**Fermi velocity, volume per atom and degree of spin polarisation near the Fermi level of crystals that contain nickel**

The table lists the Fermi velocity, volume per atom and degree of spin polarisation near the Fermi level of 6 crystals that contain nickel, calculated with PBE in VASP.

\begin{tabular}{lrrrr}
\hline
crystal & structure & mean Fermi velocity (×10⁵ m/s) & volume per atom (Å³) & degree of spin polarisation (\%) \\
\hline
ZnFeNiAu & Pmm2 & 2.67 & 13.84 & 61.0 \\
AlCoNi & I4mm & 1.82 & 11.62 & 62.8 \\
MgZnFeNi & Pmm2 & 3.79 & 13.57 & 37.7 \\
Mn2NiSi & F-43m & 1.35 & 11.35 & 48.3 \\
MnNi3 & Pmmm & 2.12 & 11.48 & 30.2 \\
Ni3Au & Cu3Au type & 2.17 & 12.65 & 77.6 \\
\hline
\end{tabular}

Highest value of volume per atom: ZnFeNiAu, 13.84 Å³. Lowest value: Mn2NiSi, 11.35 Å³. Crystals with a higher Fermi velocity mostly have a larger volume per atom as well. Compare MgZnFeNi with ZnFeNiAu: the Fermi velocity is 3.79 ×10⁵ m/s and 2.67 ×10⁵ m/s, so MgZnFeNi has the higher Fermi velocity. The volume per atom of MgZnFeNi (13.57 Å³) is nevertheless smaller than that of ZnFeNiAu (13.84 Å³).